### Crystals that contain caesium: computed minimum optical phonon frequency and band gap

The table below lists minimum optical phonon frequency and band gap for 7 crystals that contain caesium, all calculated with PBE in VASP 6.6.1.

<table>
<tr><th>crystal</th><th>min. optical phonon at Γ (cm⁻¹)</th><th>band gap (eV)</th></tr>
<tr><td>Cs2BrF (R-3m)</td><td>41</td><td>4.311</td></tr>
<tr><td>CsGaF4 (I-4m2)</td><td>-29</td><td>5.545</td></tr>
<tr><td>Cs2RbYF6 (Fm-3m)</td><td>-74</td><td>6.229</td></tr>
<tr><td>Cs2AgSbI6 (P4/mmm)</td><td>-46</td><td>0.000</td></tr>
<tr><td>CsLiPb2Cl6 (P4/mmm)</td><td>-168</td><td>2.262</td></tr>
<tr><td>CsNaF2 (P4/mmm)</td><td>-164</td><td>3.950</td></tr>
<tr><td>Cs2Mg2BiSb (P4mm)</td><td>47</td><td>0.729</td></tr>
</table>

The band gap is largest for Cs2RbYF6, at 6.229 eV, and smallest for Cs2AgSbI6, at 0.000 eV. There is no obvious pattern connecting minimum optical phonon frequency with band gap in the table. Taking the 4 crystals that contain fluorine as one group, their mean band gap is 5.009 eV, while the rest of the table averages 0.997 eV. The phonon table follows the usual convention of writing imaginary frequencies as negative numbers. Any such entry means this form of the structure is not stable.